Point defects in crystals that contain nitrogen compared by distance to the site's neighbours, change in volume per atom and substitution energy

Each row is one of 6 point defects in crystals that contain nitrogen, with its calculated distance to the site's neighbours, change in volume per atom and substitution energy. The method was MACE-MPA-0, and the program was MACE.

```json
[
  {"crystal": "SiGe5N8", "crystal structure": "I-4", "defect": "Al-doped, cell of 28 atoms", "mean distance to neighbours (Å)": 1.8825, "change in volume (%)": -0.7, "substitution energy (eV)": -2.0},
  {"crystal": "TaNbCN", "crystal structure": "R3m", "defect": "Zr-doped, cell of 28 atoms", "mean distance to neighbours (Å)": 2.2885, "change in volume (%)": 0.8, "substitution energy (eV)": -1.4},
  {"crystal": "ZnSiN2", "crystal structure": "I-42d", "defect": "Li-doped, cell of 32 atoms", "mean distance to neighbours (Å)": 2.0716, "change in volume (%)": -0.6, "substitution energy (eV)": -0.4},
  {"crystal": "Ga6SbAs3PN", "crystal structure": "Cm", "defect": "Ge-doped, cell of 48 atoms", "mean distance to neighbours (Å)": 2.4259, "change in volume (%)": 0.1, "substitution energy (eV)": 0.9},
  {"crystal": "Hf3TiN4", "crystal structure": "Pmmm", "defect": "Nb-doped, cell of 32 atoms", "mean distance to neighbours (Å)": 2.2830, "change in volume (%)": -0.2, "substitution energy (eV)": 1.5},
  {"crystal": "Ti4CN3", "crystal structure": "P4/mmm", "defect": "S-doped, cell of 32 atoms", "mean distance to neighbours (Å)": 2.3046, "change in volume (%)": 3.3, "substitution energy (eV)": 2.4}
]
```

Sort the rows by distance to the site's neighbours, and the change in volume per atom mostly rises along with it. One exception is Ge-doped Ga6SbAs3PN. Its distance to the site's neighbours is larger than that of Zr-doped TaNbCN, 2.4259 Å against 2.2885 Å. Yet its change in volume per atom is smaller, 0.1 % against 0.8 %. Nb-doped Hf3TiN4 and S-doped Ti4CN3 match in distance to the site's neighbours (2.2830 Å, 2.3046 Å) but not in change in volume per atom (-0.2 %, 3.3 %). The defects are neutral. Their energies are for atoms exchanged with the pure elements.